Table of surface energy, work function and mean nearest-neighbour distance for films with (100) faces that contain germanium

I computed the surface energy, work function and mean nearest-neighbour distance of 7 films with (100) faces that contain germanium at the PBE level with GPAW, and the table below summarizes the values.

```
crystal         crystal structure   film  surface energy (J/m²)  work function (eV)  mean nearest-neighbour distance (Å)
W3Si4Ge2(100)                Fmm2  9.2 Å                   2.01                4.40                                2.551
NiGe(100)                    Pnma  8.1 Å                   1.71                4.61                                2.377
CoCuGe2(100)               Pmn2_1  7.1 Å                   1.30                4.52                                2.350
HfPtGe2(100)               Pmn2_1  5.8 Å                   1.28                4.33                                2.627
NiPdGe2(100)               Pmn2_1  7.1 Å                   1.18                4.43                                2.390
CoIrSiGe(100)                P2_1  9.4 Å                   1.17                4.58                                2.394
LiBe2GePb(100)             P4/nmm  7.9 Å                   0.38                3.70                                2.397
```

As a rule, though with some exceptions, I find a smaller work function for crystals whose mean nearest-neighbour distance is larger. For W3Si4Ge2(100) and LiBe2GePb(100), the trend is reversed: W3Si4Ge2(100) has the larger mean nearest-neighbour distance of the two (2.551 Å and 2.397 Å), but the work function of W3Si4Ge2(100) (4.40 eV) is larger than that of LiBe2GePb(100) (3.70 eV). In this set, the mean nearest-neighbour distance is largest for HfPtGe2(100) and smallest for CoCuGe2(100).